## Table of effective electron mass and band gap for crystals that contain tin

The table below gives the effective electron mass and band gap of 7 crystals that contain tin, as calculated with PBEsol+D3(BJ) in GPAW. These calculations start from structures that had been relaxed with r2SCAN. The mean atomic mass is not a result of the calculations. It follows directly from the chemical formula.

```
crystal              electron mass (mₑ)  mean atomic mass (u)  band gap (eV)
Mg4SiSnO8 (F-43m)                 0.332                  26.6           3.18
Si3SnO8 (P-4m2)                   1.040                  27.6           3.62
Si2GeSnO8 (P3)                    0.706                  31.3           3.00
Mg2Zn2SiSnO8 (Imm2)               0.280                  32.4           1.92
Zn4SiSnO8 (F-43m)                 0.241                  38.3           1.37
SiSn3O8 (P-4m2)                   0.345                  42.7           1.95
K2SnAs2 (Ibam)                    0.157                  69.3           0.81
```

As a rule, the effective electron mass and the band gap rise together in this table, although individual crystals may depart from this. The tendency does not hold for Si2GeSnO8 and Mg4SiSnO8. With an effective electron mass of 0.706 mₑ, Si2GeSnO8 lies above Mg4SiSnO8 at 0.332 mₑ, yet the band gap of Si2GeSnO8 is smaller, with 3.00 eV against 3.18 eV. The present calculations say nothing about whether each of these crystals can be made, and a number of them remain hypothetical.